## Data for crystals that contain lead: maximum zone-centre phonon frequency without LO shift, elastic constant C11, bulk modulus and transverse speed of sound

The table below lists the maximum zone-centre phonon frequency without LO shift, elastic constant C11, bulk modulus and transverse speed of sound of 9 crystals that contain lead, as calculated with MACE-MPA-0 in MACE.

```
crystal     structure  max. phonon at Γ, no LO shift (cm⁻¹)  C11 (GPa)  bulk modulus (GPa)  transverse speed of sound (km/s)
Ge5Sn2Pb3       I-4m2                                   178       57.5                35.4                               1.4
Pb3Te2S        I4/mmm                                   187       63.0                38.4                               1.6
Pb6SeS5         P-3m1                                   260       79.3                48.7                               1.8
Ge2PbC            R3m                                   482       91.3                55.4                               1.8
Ta4SnPbC4        P3m1                                   563      165.6               119.9                               1.5
NbAlPb2O6      P4/mmm                                   655      293.7               166.2                               3.3
PbSbAsO6         P312                                   656      224.5                99.1                               2.7
Sr2GePbO6      P4/mmm                                   742      238.8               126.3                               3.3
K2Si2Pb2O7        P-3                                   949       94.5                41.2                               2.1
```

Of the crystals listed, NbAlPb2O6 has the highest elastic constant C11, at 293.7 GPa, and Ge5Sn2Pb3 the lowest, at 57.5 GPa. As a rule, the crystals with the higher elastic constant C11 are also those with the higher bulk modulus. An exception is found in PbSbAsO6 and Ta4SnPbC4: PbSbAsO6 has the higher elastic constant C11 of the two (224.5 GPa against 165.6 GPa), yet its bulk modulus is lower than that of Ta4SnPbC4 (99.1 GPa against 119.9 GPa). The mean elastic constant C11 is 212.9 GPa among the 4 crystals that contain oxygen and 91.3 GPa among those that do not.